The table covers 13 point defects in crystals that contain nitrogen. For each one it lists the defect formation energy, outward shift of the neighbours and maximum shift of a host atom, as calculated in UPET with PET-OMat-S.

<table>
<tr><th>crystal</th><th>crystal structure</th><th>defect</th><th>defect formation energy (eV)</th><th>mean outward shift of neighbours (Å)</th><th>max. shift of a host atom (Å)</th></tr>
<tr><td>Al2GaInN4</td><td>P-42m</td><td>In-on-Al antisite, cell of 32 atoms</td><td>3.13</td><td>0.2</td><td>0.22</td></tr>
<tr><td>Y3AlGaN5</td><td>Cm</td><td>Y vacancy (site 1 of 3), cell of 29 atoms</td><td>7.37</td><td>0.2</td><td>0.29</td></tr>
<tr><td>ZrN</td><td>NiAs type</td><td>Zr vacancy, +1.5% biaxial strain in the (0001) plane, cell of 35 atoms</td><td>4.01</td><td>0.1</td><td>0.13</td></tr>
<tr><td>ZrHf3CN3</td><td>R3m</td><td>Hf vacancy (site 2 of 3), cell of 31 atoms</td><td>2.29</td><td>0.1</td><td>0.12</td></tr>
<tr><td>Sc2AlN3</td><td>I4/mmm</td><td>N vacancy (next to 4 Al and 2 Sc), cell of 29 atoms</td><td>2.97</td><td>0.1</td><td>0.26</td></tr>
<tr><td>Y2Sc2InN5</td><td>C2/m</td><td>N vacancy (next to 1 In, 3 Sc and 2 Y), cell of 29 atoms</td><td>2.79</td><td>0.0</td><td>0.36</td></tr>
<tr><td>Zr3NbC2N2</td><td>R-3m</td><td>Zr-on-Nb antisite, cell of 32 atoms</td><td>−0.74</td><td>0.0</td><td>0.03</td></tr>
<tr><td>Zr4Al2CN</td><td>P-3m1</td><td>Zr-on-Al antisite, cell of 32 atoms</td><td>0.89</td><td>0.0</td><td>0.18</td></tr>
<tr><td>MoN</td><td>P6_3mc</td><td>Mo vacancy (site 2 of 2), cell of 31 atoms</td><td>1.27</td><td>0.0</td><td>0.15</td></tr>
<tr><td>Sc2AlIn2N5</td><td>Imm2</td><td>N vacancy (site 1 of 5), cell of 29 atoms</td><td>1.58</td><td>0.0</td><td>0.13</td></tr>
<tr><td>GaBN2</td><td>P3m1</td><td>B vacancy, cell of 35 atoms</td><td>5.61</td><td>0.0</td><td>0.44</td></tr>
<tr><td>Al3Ga2InN6</td><td>Cm</td><td>Al-on-Ga antisite (site 2 of 2), cell of 36 atoms</td><td>−1.90</td><td>−0.1</td><td>0.06</td></tr>
<tr><td>Zr3Ti5N4</td><td>Amm2</td><td>Ti-on-Zr antisite (site 2 of 3), cell of 24 atoms</td><td>−0.01</td><td>−0.1</td><td>0.09</td></tr>
</table>

The maximum shift of a host atom runs from 0.03 Å for the Zr-on-Nb antisite in Zr3NbC2N2 up to 0.44 Å for the B vacancy in GaBN2. As a rule, the crystals with a higher defect formation energy also have a larger maximum shift of a host atom, though the rule is not strict. The Zr vacancy in ZrN and the N vacancy in Y2Sc2InN5 run against this: the Zr vacancy in ZrN has the higher defect formation energy (4.01 eV against 2.79 eV), yet its maximum shift of a host atom is smaller (0.13 Å against 0.36 Å). Among the crystals that contain zirconium, of which there are 5, the maximum shift of a host atom averages 0.11 Å. The rest of the table averages 0.24 Å.

We consider only neutral defects, with energies given for exchange of atoms with the pure elements.